This table collects calculated minimum direct gaps for 11 crystals that contain selenium, obtained with r2SCAN+rVV10 in the unnamed code. A prior relaxation with PBE+D3(BJ) provided the crystal structures for these calculations. Values of mean atomic mass follow from each formula and are not outputs of the calculations.

```json
[
  {"crystal": "Sb2Se3 (Pnma)", "mean atomic mass (u)": 96.1, "minimum direct gap (eV)": 1.019},
  {"crystal": "WMoSe3S (P3m1)", "mean atomic mass (u)": 91.5, "minimum direct gap (eV)": 1.111},
  {"crystal": "W2SeS3 (Cm)", "mean atomic mass (u)": 90.5, "minimum direct gap (eV)": 1.665},
  {"crystal": "Zr3HfSe8 (P-3m1)", "mean atomic mass (u)": 90.3, "minimum direct gap (eV)": 0.529},
  {"crystal": "WMo3Se4S4 (Cm)", "mean atomic mass (u)": 76.3, "minimum direct gap (eV)": 1.429},
  {"crystal": "Bi2SeO5 (Aem2)", "mean atomic mass (u)": 72.1, "minimum direct gap (eV)": 3.259},
  {"crystal": "W2Mo2Se7S (Cm)", "mean atomic mass (u)": 95.4, "minimum direct gap (eV)": 1.362},
  {"crystal": "Ga6TeSe3S2 (Cm)", "mean atomic mass (u)": 70.6, "minimum direct gap (eV)": 1.313},
  {"crystal": "Sb4Te3Se3 (Pm)", "mean atomic mass (u)": 110.7, "minimum direct gap (eV)": 0.693},
  {"crystal": "Al8Se5S3 (Pm)", "mean atomic mass (u)": 44.2, "minimum direct gap (eV)": 1.470},
  {"crystal": "BiSbTe2Se (P2_1/m)", "mean atomic mass (u)": 133.0, "minimum direct gap (eV)": 0.487}
]
```

In this table, the mean atomic mass tends to fall as the minimum direct gap rises. Against this tendency, W2SeS3 combines a larger minimum direct gap than Ga6TeSe3S2 (1.665 eV against 1.313 eV) with a mean atomic mass that is higher (90.5 u against 70.6 u).